Table of density, mean nearest-neighbour distance and formation energy for crystals that contain arsenic

For 16 crystals that contain arsenic, the density, mean nearest-neighbour distance and formation energy were calculated with r2SCAN+rVV10 using VASP, and the results are collected below.

| crystal | structure | density (g/cm³) | mean nearest-neighbour distance (Å) | formation energy (eV/atom) |
|---|---|---|---|---|
| TiAs | rock salt | 5.918 | 2.58 | -0.9822 |
| GaAsTeSe2 | R3m | 5.846 | 2.68 | -0.1874 |
| CaAgAs | P-62m | 5.833 | 2.82 | -0.8989 |
| BaPbAsCl | Pmm2 | 5.820 | 3.00 | -1.2573 |
| Ca3Ag3AsP2 | P-62m | 5.310 | 2.77 | -0.8808 |
| In2AsP | Pmn2_1 | 5.200 | 2.57 | -0.3465 |
| AlGaIn2As4 | P-42m | 5.142 | 2.51 | -0.4198 |
| AlGaSbAs | Pmm2 | 4.735 | 2.52 | -0.3261 |
| InBAsN | Amm2 | 4.598 | 1.73 | -0.1948 |
| Ga3AsSeS2 | Cm | 4.392 | 2.46 | -0.1410 |
| AlSbAsP | R3m | 4.331 | 2.37 | 0.1054 |
| GaBAsN | Amm2 | 4.304 | 1.68 | -0.3511 |
| TiAsCl | P3m1 | 4.074 | 2.51 | -1.1130 |
| GaB5AsN5 | P3m1 | 3.931 | 1.68 | -0.3529 |
| BAs | P6_3/mmc | 3.863 | 1.94 | 0.3117 |
| MgSiAs2 | I-42d | 3.619 | 2.42 | -0.4069 |

A higher density mostly goes with a larger mean nearest-neighbour distance, though not in every case. The trend does not hold for InBAsN and TiAsCl, among others: InBAsN has the higher density of the two (4.598 g/cm³ against 4.074 g/cm³) but a smaller mean nearest-neighbour distance (1.73 Å against 2.51 Å). AlSbAsP and GaBAsN nearly match in density (4.331 g/cm³, 4.304 g/cm³) but not in mean nearest-neighbour distance (2.37 Å, 1.68 Å). Whether each of these crystals can actually be made is not settled by such calculations, and some are known only in theory.